Table of surface energy, ionisation energy, electron affinity and band gap for films that contain sulfur

The surface energy, ionisation energy, electron affinity and band gap given below were computed for 16 films that contain sulfur at the r2SCAN level, with GPAW 26.7.0 used for all runs.

```
crystal,crystal structure,film,surface energy (J/m²),ionisation energy (eV),electron affinity (eV),band gap (eV)
Cu2GeTeS2(100),Imm2,3.9 Å,0.33,4.905,4.240,0.7
TiSnS4(110),Imma,7.5 Å,0.36,6.398,5.520,0.9
CdBiS2Br(100),C2/m,13.3 Å,0.38,5.368,4.206,1.2
Cd2SeS(100),P4/nmm,4.0 Å,0.46,5.379,4.196,1.2
PbS(11-20),P6_3mc,8.2 Å,0.31,4.782,3.378,1.4
HgPbS2(11-20),R3m,8.2 Å,0.23,5.383,3.681,1.7
ZnHgS2(11-20),R3m,7.9 Å,0.29,6.127,4.356,1.8
Zn3TeSeS(100),Imm2,8.1 Å,0.36,5.547,3.530,2.0
Ba2S3(110),I4_1md,4.2 Å,0.39,4.368,2.192,2.2
CdS(11-20),wurtzite,8.3 Å,0.42,6.384,4.125,2.3
Ca3SeS2(11-20),P-6m2,8.0 Å,0.84,4.827,2.107,2.7
Zn3SeS2(11-20),P3m1,5.8 Å,0.52,6.141,3.417,2.7
BaS(11-20),NiAs type,4.4 Å,0.54,4.869,2.071,2.8
NaYS2(11-20),R-3m,8.0 Å,0.91,5.211,2.374,2.8
Zn2BeSe2S(11-20),P3m1,7.6 Å,0.31,6.149,3.107,3.0
MgS(001),rock salt,10.4 Å,0.49,5.814,2.200,3.6
```

The largest electron affinity in the table is found for TiSnS4(110) (5.520 eV), and the smallest electron affinity for BaS(11-20) (2.071 eV). Band gap and electron affinity run roughly against each other: the crystals with a larger band gap mostly have a smaller electron affinity. An exception is found for CdS(11-20) and PbS(11-20): CdS(11-20) has the larger band gap of the two (2.3 eV against 1.4 eV), yet its electron affinity is larger (4.125 eV against 3.378 eV). When only the 3 crystals that contain cadmium are considered, the mean electron affinity is 4.176 eV. The rest average 3.244 eV.